This entry covers 6 crystals that contain barium. Their band gaps come from LDA calculations run in FLEUR. The crystal structures were relaxed with rev-vdW-DF2 before these calculations. Keep in mind that the mean atomic mass comes straight from the formula, not from the calculations.

```
crystal  structure  mean atomic mass (u)  band gap (eV)
BaSn2O3     P4/nmm                 70.46          0.000
BaSnO2        P4mm                 72.01          0.827
BaSnO2      P4/nmm                 72.01          1.664
BaO      rock salt                 76.66          1.875
BaO         P4/nmm                 76.66          3.251
BaIBr         P3m1                114.71          3.653
```

The band gap ranges from 0.000 eV for BaSn2O3 up to 3.653 eV for BaIBr. The mean atomic mass mostly rises along with the band gap. Splitting the table helps here: 3 crystals contain tin, with a mean band gap of 0.830 eV, against 2.926 eV for the others.